**Calculated effective hole mass and density of crystals that contain indium**

For 13 crystals that contain indium, the effective hole mass and density were calculated with PBE using SIESTA 5.4.2, and the results are given in the table.

| crystal | structure | hole mass (mₑ) | density (g/cm³) |
|---|---|---|---|
| Al3InSb4 | P-43m | 0.126 | 4.44 |
| Al2GaIn4P7 | R3m | 0.211 | 3.89 |
| BaIn2SbP | P6_3mc | 0.250 | 5.22 |
| Lu2ScInN4 | I-4m2 | 0.341 | 8.97 |
| YSc5InN7 | Cm | 0.456 | 5.09 |
| Sc2GaIn2N5 | Cm | 0.492 | 6.38 |
| AlGaIn2SeS5 | P1 | 0.695 | 4.38 |
| RbMgInP2 | P-4m2 | 0.795 | 3.00 |
| Sc5In2N7 | C2/m | 0.849 | 5.45 |
| InCu7O4 | C2/m | 1.324 | 5.86 |
| Sc2GaInO6 | R3 | 2.134 | 5.20 |
| Sc3InO6 | Cm | 2.634 | 4.51 |
| AlInO3 | Cm | 2.761 | 5.28 |

The highest density in the table is found for Lu2ScInN4 (8.97 g/cm³), and the lowest density for RbMgInP2 (3.00 g/cm³). When the crystals are compared by density, no consistent pattern in the effective hole mass emerges.

A similar density does not imply a similar effective hole mass, as shown by Al3InSb4 (4.44 g/cm³, 0.126 mₑ) and Sc3InO6 (4.51 g/cm³, 2.634 mₑ). A mean density of 6.47 g/cm³ is obtained for the 4 crystals that contain nitrogen, and one of 4.64 g/cm³ for the rest. Compared with measurements, volumes from PBE are usually slightly too large, and densities slightly too low.